The table below lists the density of states near the Fermi level and work function of 9 films with (001) faces, all calculated with BLYP in Quantum ESPRESSO. The atomic positions and cell shapes had already been relaxed with PBE before the present calculations.

```
crystal	crystal structure	film	DOS within 0.2 eV of the Fermi level (states/eV per atom)	work function (eV)
TiSi(001)	Pnma	10.0 Å	0.889	3.8
TiTa2C3(001)	Immm	9.4 Å	0.375	3.9
Ti2Ta3C5(001)	–	11 Å, Ti at the surface	0.413	3.7
LaLu2Se3(001)	–	9 Å, Lu at the surface	0.482	2.8
Ta3Nb2C5(001)	–	11 Å, Nb at the surface	0.343	3.3
Zr2Ta3C5(001)	–	11 Å, Zr at the surface	0.338	2.7
VO2(001)	P4_2/mnm	7.1 Å	0.457	4.7
LaSe(001)	–	9 Å, La at the surface	0.544	2.1
TaC(001)	–	11 Å, Ta at the surface	0.354	3.3
```

The highest density of states near the Fermi level in the table belongs to TiSi(001) (0.889 states/eV per atom), the lowest to Zr2Ta3C5(001) (0.338 states/eV per atom). No clear trend links the density of states near the Fermi level to the work function among the entries listed. The mean density of states near the Fermi level is 0.365 states/eV per atom for the 5 crystals that contain tantalum and 0.593 states/eV per atom for all other crystals in the table.